Current results on electron affinity, ionisation energy and band gap for films that contain tellurium

This report covers 7 films that contain tellurium. For each of them I calculated the electron affinity, ionisation energy and band gap with PBE0@PBE in GPAW, and the table gives the values. Before these calculations, the structures had been relaxed with PBEsol.

| crystal | crystal structure | film | electron affinity (eV) | ionisation energy (eV) | band gap (eV) |
|---|---|---|---|---|---|
| NaSbTe2(11-20) | R-3m | 6.5 Å | 3.75 | 4.844 | 1.096 |
| GeTe(11-20) | R3m | 8.3 Å | 3.63 | 5.108 | 1.475 |
| NaBiTe2(11-20) | R3m | 10.5 Å | 3.56 | 5.707 | 2.150 |
| Pb3TeSe2(110) | I4/mmm | 6.2 Å | 2.84 | 4.898 | 2.060 |
| MgCdTe2(11-20) | P3m1 | 6.9 Å | 2.80 | 6.444 | 3.641 |
| NaInTe2(101) | I4/mcm | 5.4 Å | 2.54 | 4.990 | 2.446 |
| BaLiTeF(100) | P4/nmm | 4.5 Å | 2.05 | 5.692 | 3.645 |

I find the largest electron affinity for NaSbTe2(11-20), at 3.75 eV, and the smallest electron affinity for BaLiTeF(100), at 2.05 eV. As far as I can see, the electron affinity tends to run against the band gap: where the band gap is larger, the electron affinity is usually smaller. The trend does not hold for NaBiTe2(11-20) and Pb3TeSe2(110). Although the band gap of NaBiTe2(11-20) is larger (2.150 eV compared with 2.060 eV), its electron affinity of 3.56 eV is larger than the 2.84 eV of Pb3TeSe2(110). MgCdTe2(11-20) and BaLiTeF(100) have nearly the same band gap (3.641 eV and 3.645 eV), yet their electron affinity differs clearly, at 2.80 eV against 2.05 eV.